This table holds calculated density of states near the Fermi level and Fermi velocity for 9 crystals of space group P4/mmm. I ran the calculations in Elk 10.4.9 at the PBEsol level. The crystal structures come from an earlier relaxation with PBE. The mean atomic mass is listed for reference and follows from the formula alone.

```
crystal  mean atomic mass (u)  DOS within 0.2 eV of the Fermi level (states/eV per atom)  mean Fermi velocity (×10⁵ m/s)
ZnCuO2                   40.2                                                      0.379                             4.5
ZrNbC2                   52.0                                                      0.318                             6.6
InSb                    118.3                                                      0.523                             9.3
TiAl                     37.4                                                      0.914                             3.7
HfNbCN                   74.4                                                      0.363                             7.8
NbAlRu2                  80.5                                                      0.308                             4.4
HfTaC2                   95.9                                                      0.274                             7.8
TaWC2                    97.2                                                      0.399                             8.4
GaSb                     95.7                                                      0.475                            10.2
```

Of the crystals listed, TiAl has the highest density of states near the Fermi level (0.914 states/eV per atom) and HfTaC2 the lowest density of states near the Fermi level (0.274 states/eV per atom). I see no clear relation between the Fermi velocity and the density of states near the Fermi level in this table.